This table holds calculated Young's modulus, elastic constant C12, elastic constant C13 and transverse speed of sound for 18 crystals that contain barium. The method was PBE, and the unnamed program.

```
crystal     structure  Young's modulus (GPa)  C12 (GPa)  C13 (GPa)  transverse speed of sound (km/s)
BaSc4Si3       P4/mmm                  92.58      45.67         38                              3.27
BaSnTeO2       P4/mmm                  78.50      78.50         13                              2.25
BaNb2O6         P-31m                  87.51     110.54         44                              2.60
Ba2TiPbO6        P4mm                 158.07      70.25         62                              3.02
BaSrGe2O6      P4/mmm                 262.41      97.37         94                              4.11
BaSr2Ti3O9      P-3m1                 264.95      96.90         92                              4.48
Ba2SrZr3O9     P4/mmm                 225.46      78.18         77                              3.95
Ba2GaSbO6      P4/mmm                 207.49      82.18         78                              3.54
BaCa4Si3       P4/mmm                  59.55      22.82         21                              3.04
BaO2           I4/mmm                  88.97      55.75         35                              2.51
Ba3Zr2O7       I4/mmm                 166.12      61.39         68                              3.31
KBa4Bi3O       I4/mcm                  37.12       9.99         14                              1.61
Ba3Sn2O7       I4/mmm                 155.54      57.38         68                              3.05
BaCaNCl           R3m                  59.06      33.64         26                              2.39
KBa4Sb3O       I4/mcm                  40.55      10.73         15                              1.85
BaClF          P4/nmm                  47.14      22.58         32                              2.02
Ba2SrHf3O9     P4/mmm                 241.81      77.82         76                              3.52
BaSrPb2O6      P4/mmm                 136.43      49.27         48                              2.66
```

The data show that a higher Young's modulus is usually found alongside a higher elastic constant C13. Against the tendency, BaClF shows a higher elastic constant C13 than BaSnTeO2 (32 GPa against 13 GPa) together with a lower Young's modulus (47.14 GPa against 78.50 GPa). Of the crystals listed, 5 contain strontium. Their mean Young's modulus is 226.21 GPa, while that of the others is 98.32 GPa.